**Crystals of four elements, computed net spin moment per atom and band gap on the k-point mesh**

The table below lists the net spin moment per atom and band gap on the k-point mesh of 10 crystals of four elements, calculated with r2SCAN in VASP 6.6.1. All calculations start from geometries relaxed with PBE+U. A gap below 0.1 eV counts as zero. The mean atomic mass is derived from the formula alone and does not come from the calculations.

```
crystal,structure,net moment per atom (μB),gap on the k-point mesh (eV),mean atomic mass (u)
Mg3CrO4F,I4/mcm,0.000,1.29,23.10
Ba2NiSn2O7,P1,0.167,0.92,56.90
CrNiCu2F7,Imma,0.098,0.00,33.71
Cr2CdSi2O8,P-3c1,0.000,1.43,30.81
Mn2Co3RuO8,C2/m,0.500,0.00,36.84
TiZnFeO4,P4_122,0.000,0.50,33.30
Li2Mn3CuO8,R-3m,0.714,0.00,26.45
Nb2Mn2PbO9,Cmc2_1,0.572,0.00,46.21
KCr2Ir2O8,C2/m,0.254,0.00,50.42
Na4Co3BiO8,R-3m,0.625,0.12,37.86
```

Averaged over the 3 crystals that contain manganese, the band gap on the k-point mesh is 0.00 eV. For the others the average is 0.61 eV. A larger net spin moment per atom generally goes together with a smaller band gap on the k-point mesh in this table. Na4Co3BiO8 and CrNiCu2F7 run against this tendency. Na4Co3BiO8 has the larger net spin moment per atom of the two (0.625 μB against 0.098 μB), yet its band gap on the k-point mesh is larger (0.12 eV against 0.00 eV).